## Distance to the site's neighbours, density of states near the Fermi level and change in volume per atom in point defects in crystals that contain nickel

We calculated the distance to the site's neighbours, density of states near the Fermi level and change in volume per atom of 15 point defects in crystals that contain nickel. The method was r2SCAN. The program was VASP. The results are collected in the table below.

```
crystal     crystal structure                                           defect  mean distance to neighbours (Å)  DOS within 0.4 eV of the Fermi level (states/eV per atom)  change in volume (%)
NiSi                    P2_13                                           25% In                            2.578                                                       0.33                  11.2
Ni2B                   I4/mcm                                           25% Ga                            2.286                                                       0.67                  10.2
Ni3Si              Cu3Au type                       Bi-doped, cell of 32 atoms                            2.595                                                       0.58                   3.9
ZrAlNi                  P-62m                                         16.7% Au                            2.604                                                       0.62                   2.9
NiAg2Sn                P4/nmm                                           25% Cd                            2.941                                                       0.38                   2.7
NiCuSi           half-Heusler                       Au-doped, cell of 24 atoms                            2.431                                                       0.46                   2.3
NiCu9                   P-6m2                                          3.7% Ag                            2.585                                                       0.41                   1.9
NiSbS                   P2_13                       Cu-doped, cell of 24 atoms                            2.542                                                       0.39                   1.3
CoNi2PtSi4                 Pm                                         12.5% Ga                            2.521                                                       0.28                   1.2
Co3NiSi8                Pm-3m                       As-doped, cell of 24 atoms                            2.322                                                       0.23                   1.0
TiAl2NiCu4               Pmmm  12.5% Ge, +1% biaxial strain in the (010) plane                            2.661                                                       0.54                   0.3
MnAl2Ni3               P4/mmm                       Fe-doped, cell of 24 atoms                            2.479                                                       0.46                   0.2
YNi4B                  P6/mmm                                            25% C                            1.979                                                       0.55                  -0.4
Ni2Pd4Ge3                Amm2                                         6.25% Li                            2.538                                                       0.25                  -0.6
Ni3Se4                   C2/m                                            25% S                            2.382                                                       0.62                  -3.9
```

The density of states near the Fermi level does not rise or fall in any clear way with the change in volume per atom. For these crystals, the two seem unrelated. Let us start with the density of states near the Fermi level. Ni2B with 25% Ga has the highest density of states near the Fermi level in the table, at 0.67 states/eV per atom. As-doped Co3NiSi8 has the lowest, at 0.23 states/eV per atom.